Computed elastic constant C33 and formation energy for crystals that contain gallium

The table below lists the elastic constant C33 and formation energy of 12 crystals that contain gallium, calculated with PBE in the unnamed code.

| crystal | C33 (GPa) | formation energy (eV/atom) |
|---|---|---|
| LaGaIn2O6 (R3) | 178.6 | −2.03 |
| YGaIn2O6 (P-6m2) | 209.3 | −1.99 |
| Ga2InCuO4 (P-6m2) | 376.4 | −1.35 |
| Al3GaIn2N6 (P3m1) | 327.6 | −0.62 |
| ScGa5N6 (P3m1) | 312.5 | −0.61 |
| GaAuGeSe4 (I-4) | 51.5 | −0.32 |
| GaAlSb2 (R3m) | 96.0 | −0.17 |
| GaInSb2 (P-4m2) | 62.5 | −0.13 |
| GaFe2Co (P4/mmm) | 249.4 | −0.12 |
| GaIn4Sb5 (I-4m2) | 56.6 | −0.11 |
| GaInBAs3 (P3m1) | 158.3 | 0.07 |
| Ga3In2N5 (R-3m) | 401.2 | 0.21 |

Within this set, the formation energy does not follow the elastic constant C33 in any recognizable way. Averaged over the 3 crystals that contain oxygen, the formation energy is −1.79 eV/atom. The remaining crystals give a mean of −0.20 eV/atom. Among these crystals, Ga3In2N5 shows the highest formation energy (0.21 eV/atom), while LaGaIn2O6 shows the lowest (−2.03 eV/atom).